### Table of band gaps for a set of crystals that contain nitrogen

This table brings together the band gaps of 11 crystals that contain nitrogen. The numbers come from calculations with PBE0 in VASP. The geometries used here come from an earlier relaxation with PBE. The mean atomic mass in the table is not a calculated result but follows directly from each formula.

| crystal | mean atomic mass (u) | band gap (eV) |
|---|---|---|
| MgZnSi2N4 (P2/m) | 25.24 | 4.4 |
| Sc3GaN4 (Pm-3m) | 32.58 | 1.1 |
| Nb3Al2GaN8 (Pm) | 36.75 | 3.5 |
| GaIn3N4 (P-43m) | 58.78 | 1.5 |
| WN2 (P6_3/mmc) | 70.62 | 2.6 |
| ScN (NiAs type) | 29.48 | 1.8 |
| B4P3N (P-43m) | 18.77 | 2.1 |
| Sc3InN4 (P-43m) | 38.21 | 4.0 |
| GaInBN3 (P3m1) | 39.56 | 2.5 |
| YScN2 (P3m1) | 40.47 | 1.6 |
| Ca3SbN (Pm-3m) | 51.20 | 1.9 |

At the top of the range, the band gap of MgZnSi2N4 is largest, at 4.4 eV. At the bottom sits Sc3GaN4, with 1.1 eV. Across this set, knowing the mean atomic mass of a crystal says little about its band gap.